# Debye temperature, shear modulus and formation energy of crystals of space group P4/mmm: calculated values

The values in the table are the Debye temperature, shear modulus and formation energy of 19 crystals of space group P4/mmm, each calculated with LDA in the unnamed plane-wave code.

| crystal | elastic Debye temperature (K) | shear modulus (GPa) | formation energy (eV/atom) |
|---|---|---|---|
| Mn2FeNi | 677.9 | 182.15 | −0.022 |
| Ca2TiRuO6 | 658.1 | 94.81 | −2.792 |
| ReMoO6 | 655.3 | 129.86 | −2.110 |
| HfTiN2 | 652.8 | 190.10 | −2.091 |
| Na2TaNbO6 | 648.0 | 115.35 | −2.849 |
| CaTi2PbO6 | 609.9 | 109.82 | −3.044 |
| Cs2TaNbO6 | 564.3 | 129.91 | −2.722 |
| SrCaSn2O6 | 559.4 | 93.26 | −2.471 |
| FeCo2Ni | 537.6 | 116.65 | −0.011 |
| Mn4FeCo3 | 523.3 | 105.47 | 0.118 |
| Mn4Co3Ni | 519.9 | 104.38 | 0.144 |
| CaSn2PbO6 | 492.3 | 90.63 | −2.027 |
| SrSn2PbO6 | 488.5 | 96.35 | −2.090 |
| MnZnS2 | 428.8 | 52.32 | −0.498 |
| Mn4Co3Pt | 417.5 | 85.23 | 0.097 |
| FeNiPt2 | 373.3 | 112.38 | −0.151 |
| Sc2GaCo | 367.5 | 43.86 | −0.555 |
| CoNiPt4 | 338.9 | 108.12 | −0.063 |
| Ge2SnPbSe4 | 276.2 | 39.59 | −0.296 |

The Debye temperature ranged from 276.2 K for Ge2SnPbSe4 to 677.9 K for Mn2FeNi. Broadly, the crystals with the higher Debye temperatures were also those with the higher shear moduli. Not every pair followed this tendency. Ca2TiRuO6 had the higher Debye temperature (658.1 K against 537.6 K for FeCo2Ni), yet its shear modulus was lower: 94.81 GPa against 116.65 GPa. HfTiN2 and Na2TaNbO6 matched closely in Debye temperature, with 652.8 K and 648.0 K, while their shear moduli of 190.10 GPa and 115.35 GPa were clearly apart. Among the 3 crystals that contain platinum, the Debye temperature averaged 376.6 K, against 541.2 K among the rest.